**Calculated density of states near the Fermi level, degree of spin polarisation near the Fermi level and maximum atomic spin moment for crystals that contain cobalt**

Using VASP at the SCAN level, we have calculated the density of states near the Fermi level, degree of spin polarisation near the Fermi level and maximum atomic spin moment of 10 crystals that contain cobalt, and the table below sets them side by side. The geometries entering these calculations come from a prior relaxation with PBE. The mean atomic mass listed in the table follows from the formula of each crystal and does not depend on the calculations.

```
crystal,structure,mean atomic mass (u),DOS within 0.2 eV of the Fermi level (states/eV per atom),degree of spin polarisation (%),max. spin moment of an atom (μB)
CoNiPdPt,P4mm,104.78,0.976,70.25,2.2
CoGe2,CdI2 type,68.06,0.561,43.58,1.0
SrCoO3,cubic perovskite,38.91,0.618,67.86,2.2
Co2NCl,P3m1,41.83,0.950,0.80,2.1
Co2PdPtGe2,P-6m2,94.10,0.413,24.50,1.7
MnFe3CoPd3,Pmm2,75.08,0.627,53.14,4.0
Mn2CoCuSb2,R3m,79.31,0.325,69.32,4.0
Co2PdPt,P4/mmm,104.84,0.793,64.25,2.2
ZrTiCoSi2,I-4m2,50.84,0.564,52.46,1.2
MnCoNi3Pd3,P-4m2,76.15,0.829,68.08,4.1
```

The table suggests that the degree of spin polarisation near the Fermi level generally follows the maximum atomic spin moment: crystals whose maximum atomic spin moment is larger mostly have a degree of spin polarisation near the Fermi level that is higher too. Looking closely, MnFe3CoPd3 and CoNiPdPt do not fit the pattern. The maximum atomic spin moment is 4.0 μB for MnFe3CoPd3 and 2.2 μB for CoNiPdPt, while the degree of spin polarisation near the Fermi level is 53.14 % for MnFe3CoPd3 and 70.25 % for CoNiPdPt, so the degree of spin polarisation near the Fermi level of MnFe3CoPd3 is lower. The degree of spin polarisation near the Fermi level ranges from 0.80 % for Co2NCl up to 70.25 % for CoNiPdPt.